Summary of computed band gap, transverse speed of sound and static permittivity for crystals of space group Pm that contain nitrogen

We calculated the band gap, transverse speed of sound and static permittivity of 11 crystals of space group Pm that contain nitrogen with PBEsol as implemented in the unnamed code, and the values are collected in the table. These calculations did not establish whether every crystal listed can be synthesised. Some are known only as hypothetical structures.

```
crystal     band gap (eV)  transverse speed of sound (km/s)  static relative permittivity
Al2GaB5N8            3.92                               6.7                          9.43
Al5B3N8              3.79                               6.3                         11.60
Si2GeN4              3.61                               5.1                          8.84
Si4GeSnN8            2.72                               4.4                          9.85
AlGaInB5N8           2.55                               4.9                         11.22
YAl2GaN4             2.06                               3.8                         11.07
Si2SnN4              2.05                               4.0                         11.08
SiGe4SnN8            1.87                               3.6                         11.74
SiGeSnN4             1.69                               3.5                         11.28
Ge5SnN8              1.53                               3.5                         11.86
Si2GeSn3N8           1.31                               3.2                         11.90
```

When the crystals were compared pairwise, the one with the higher transverse speed of sound usually also had the larger band gap. For AlGaInB5N8 and Si4GeSnN8, the relation was reversed: AlGaInB5N8 had the higher transverse speed of sound (4.9 km/s, compared with 4.4 km/s), yet its band gap (2.55 eV) was smaller than that of Si4GeSnN8 (2.72 eV). The 3 crystals that contain boron had a mean transverse speed of sound of 6.0 km/s, compared with 3.9 km/s for the remainder. With 6.7 km/s, Al2GaB5N8 showed the highest transverse speed of sound of all entries. At the other end, the transverse speed of sound of Si2GeSn3N8 was 3.2 km/s.